Crystals of space group P4/mmm that contain sulfur: elastic constant C12, elastic constant C11, Debye temperature and volume per atom

The values in the following table, the elastic constant C12, elastic constant C11, Debye temperature and volume per atom of 8 crystals of space group P4/mmm that contain sulfur, were obtained from PBEsol calculations in the unnamed code.

```
crystal	C12 (GPa)	C11 (GPa)	elastic Debye temperature (K)	volume per atom (Å³)
HfSF2	11	249	372.17	20.53
LaSc2S4I	56	89	224.95	29.74
SrCaS2	46	104	386.21	24.59
SnSF2	7	178	355.67	21.10
TiSF2	16	245	557.77	17.33
ZrSF2	11	232	442.26	21.01
LaSc2S4Cl	63	96	259.61	27.76
HgPbSeS	53	84	186.79	24.35
```

Crystals with a higher elastic constant C11 tend to have a higher Debye temperature as well. Not every pair fits, however. Compared with ZrSF2, HfSF2 has the higher elastic constant C11, 249 GPa against 232 GPa, and still its Debye temperature of 372.17 K is lower than the 442.26 K of ZrSF2. Along the series TiSF2 557.77 K, ZrSF2 442.26 K, HfSF2 372.17 K, in which a single element moves down its group, the Debye temperature falls at each step.